Calculated substitution energy, change in volume per atom and gap between filled and empty levels in point defects in crystals that contain germanium

This table covers 10 point defects in crystals that contain germanium. For each crystal it gives substitution energy, change in volume per atom and gap between filled and empty levels, as calculated with rVV10 in the unnamed code.

\begin{tabular}{lrrrrr}
\hline
crystal & crystal structure & defect & substitution energy (eV) & change in volume (\%) & gap between filled and empty levels (eV) \\
\hline
GeS2 & P4\_2/nmc & Br-doped, cell of 24 atoms & 0.59 & 2.9 & 0.000 \\
Ge2SeS & Pmn2\_1 & I-doped, cell of 32 atoms & 0.87 & 2.1 & 0.000 \\
Ge2As2Te5 & P-3m1 & Sn-doped, cell of 36 atoms & -0.31 & 1.3 & 0.292 \\
GeSe & Pnma & Zn-doped, cell of 32 atoms & -0.16 & 0.6 & 0.884 \\
GeSb2Te4 & R3m & Zn-doped, cell of 28 atoms & -0.30 & 0.1 & 0.363 \\
GeBiSb3Se7 & P3m1 & Sn-doped, cell of 48 atoms & -0.12 & -0.3 & 0.000 \\
Ge2BiSbTe5 & R3m & Sc-doped, cell of 36 atoms & -2.20 & -0.7 & 0.068 \\
Ge4SnTe4S & R3m & Br-doped, cell of 30 atoms & -0.08 & -1.0 & 0.000 \\
GeBi2Te4 & R-3m & Ti-doped, cell of 28 atoms & -0.44 & -1.5 & 0.029 \\
GeSnBi4Te8 & C2/m & P-doped, cell of 28 atoms & 1.08 & -2.2 & 0.000 \\
\hline
\end{tabular}

The table shows a tendency. As the gap between filled and empty levels grows, the substitution energy mostly falls. Compare Zn-doped GeSe with Sc-doped Ge2BiSbTe5. The gap between filled and empty levels of Zn-doped GeSe is larger: 0.884 eV against 0.068 eV. The substitution energy of Zn-doped GeSe is higher: -0.16 eV against -2.20 eV. Defect energies are given for neutral defects. The reference for exchanged atoms is the pure elements.